Mean nearest-neighbour distance and surface energy of films with (10-10) faces

The mean nearest-neighbour distance and surface energy of 10 films with (10-10) faces were calculated with PET-OMAD-S. The program was UPET 0.3.1. The results are in the table.

```
crystal	crystal structure	film	mean nearest-neighbour distance (Å)	surface energy (J/m²)
NiAgSn2(10-10)	P-3m1	14.3 Å	2.59	0.9
LiBr(10-10)	wurtzite	14.3 Å	2.47	0.2
Na3Bi(10-10)	P6_3/mmc	4.7 Å	2.93	0.5
VMoC2(10-10)	R-3m	4.3 Å	1.96	3.1
CuAu5Sn6(10-10)	P-3m1	11.2 Å	2.73	0.7
AuPd(10-10)	R-3m	4.1 Å	2.69	1.5
Al2GaInO6(10-10)	P-3m1	8.2 Å	1.88	1.1
AlAs(10-10)	wurtzite	10.4 Å	2.42	0.7
Pb6SeS5(10-10)	P-3m1	3.7 Å	2.64	0.5
W2Mo(10-10)	CdI2 type	15.4 Å	2.64	3.6
```

Of all the crystals, Na3Bi(10-10) has the largest mean nearest-neighbour distance. It is 2.93 Å. At the other end stands Al2GaInO6(10-10), with 1.88 Å. Sort the crystals by surface energy. The mean nearest-neighbour distance then rises and falls without a clear trend.